rev-vdW-DF2 calculations in CP2K gave the work function, mean nearest-neighbour distance and density of states near the Fermi level listed here for 8 films with (11-20) faces.

```
crystal,crystal structure,film,work function (eV),mean nearest-neighbour distance (Å),DOS within 0.2 eV of the Fermi level (states/eV per atom)
Sc5In5Sb4N6(11-20),–,"8 Å, Sb at the surface",4.4,2.356,0.3
Sc5In5As4N6(11-20),–,"8 Å, As at the surface",4.5,2.286,0.4
Zr2Hf3W5C5(11-20),–,"8 Å, Zr at the surface",3.6,2.109,0.7
HfWC(11-20),–,"8 Å, Hf at the surface",3.7,2.109,0.7
Hf3Ta2W5C5(11-20),–,"8 Å, Ta at the surface",4.1,2.109,0.6
Hf3Nb2W5C5(11-20),–,"8 Å, Nb at the surface",4.0,2.106,0.6
MoN(11-20),WC type,5.7 Å,4.4,2.100,0.5
HfN(11-20),wurtzite,6.9 Å,3.9,2.043,0.4
```

Of the crystals, 4 contain carbon. Their mean density of states near the Fermi level is 0.6 states/eV per atom, against 0.4 states/eV per atom for the others. Crystals with a larger work function mostly have a lower density of states near the Fermi level. Compare Hf3Ta2W5C5(11-20) and HfN(11-20): the work function of Hf3Ta2W5C5(11-20) is larger (4.1 eV against 3.9 eV), but its density of states near the Fermi level is higher (0.6 states/eV per atom against 0.4 states/eV per atom).